## Crystals that contain germanium: shear modulus, density and minimum optical phonon frequency

Each row of the table is one of 11 crystals that contain germanium. The columns give the shear modulus, density and minimum optical phonon frequency from GFN1-xTB calculations. Tblite 0.8.0 was used for all of them.

| crystal | shear modulus (GPa) | density (g/cm³) | min. optical phonon at Γ (cm⁻¹) |
|---|---|---|---|
| Si4Ge5Sn (R3m) | 33.13 | 4.111 | 32.4 |
| Si3Ge2SnC2 (Cmm2) | 48.07 | 4.741 | 26.6 |
| Si5Ge3Sn2 (R3m) | 31.07 | 4.021 | 29.1 |
| Si4GePbN8 (F-43m) | 133.91 | 5.901 | 146.3 |
| Si2Ge5Sn5 (Cm) | 23.62 | 5.187 | 10.8 |
| Ge4C (I-4m2) | 43.85 | 5.225 | 45.0 |
| SiGe4Sn (P3m1) | 28.26 | 4.819 | 35.6 |
| SiGe (Pmna) | 39.47 | 3.627 | 64.6 |
| Si3Ge4Sn3 (Cm) | 27.95 | 4.695 | 32.1 |
| Ge8Sn3C (Pm) | 20.19 | 5.738 | 30.6 |
| Ge5Sn7 (P3m1) | 13.09 | 5.576 | 18.1 |

The density is highest for Si4GePbN8 (5.901 g/cm³). It is lowest for SiGe (3.627 g/cm³). There is no clear tendency linking the density to the shear modulus here.